### Crystals of space group P6_3/mmc and their formation energy and volume per atom

This covers 10 crystals of space group P6_3/mmc. For each one the table gives formation energy and volume per atom, calculated with PBE in GPAW.

```
crystal   formation energy (eV/atom)  volume per atom (Å³)
InNiAg                          0.14                  16.9
NiSb                            0.05                  21.3
CdCu2                           0.00                  15.0
SrLi4                           0.00                  27.5
Rh3Re                          −0.08                  14.2
NaAgSn                         −0.13                  23.0
Cr2AlC                         −0.21                  11.1
Ta2Al3C4                       −0.30                  11.3
ReB2                           −0.43                   9.2
Ti3GeC2                        −0.89                  12.4
```

If you sort by volume per atom, the formation energy mostly rises along with it. A larger volume per atom tends to mean a higher formation energy. Compare SrLi4 with InNiAg. SrLi4 has a larger volume per atom (27.5 Å³ against 16.9 Å³). Its formation energy, though, is lower: 0.00 eV/atom against 0.14 eV/atom. For formation energy, InNiAg is at the top with 0.14 eV/atom. Ti3GeC2 is at the bottom with −0.89 eV/atom.